For 7 point defects in crystals that contain tellurium, the distance to the site's neighbours and change in volume per atom were computed with VASP 6.6.1 using r2SCAN. The values are collected in the table below.

```
crystal     crystal structure                      defect  mean distance to neighbours (Å)  change in volume (%)
Hf2TeS3                  Ima2  Cr-doped, cell of 24 atoms                             2.47                -2.883
CdTe              zinc blende  Si-doped, cell of 32 atoms                             2.56                -1.725
Zn3Hg3Te5S               P3m1                    16.7% Cu                             2.61                -1.318
Cd4TeSe2S                Pmm2                     12.5% P                             2.50                -0.901
Mg3Te2Se                I-4m2                    16.7% Mn                             2.66                -0.752
MgHgTe2                   R3m  Ag-doped, cell of 28 atoms                             2.78                -0.608
ZnHgTeSe                  R3m  In-doped, cell of 28 atoms                             2.70                 0.967
```

At the upper end of the change in volume per atom values stands In-doped ZnHgTeSe with 0.967 %. The lower end is held by Cr-doped Hf2TeS3, with -2.883 %. The table shows a general tendency for the change in volume per atom to rise with the distance to the site's neighbours, even if individual crystals depart from it. A comparison of Si-doped CdTe with Cd4TeSe2S with 12.5% P runs the other way. With 2.56 Å against 2.50 Å, the distance to the site's neighbours of Si-doped CdTe is larger, while its change in volume per atom, -1.725 % against -0.901 %, is smaller. A mean change in volume per atom of -0.229 % holds for the 3 crystals that contain selenium, and one of -1.633 % for all other entries.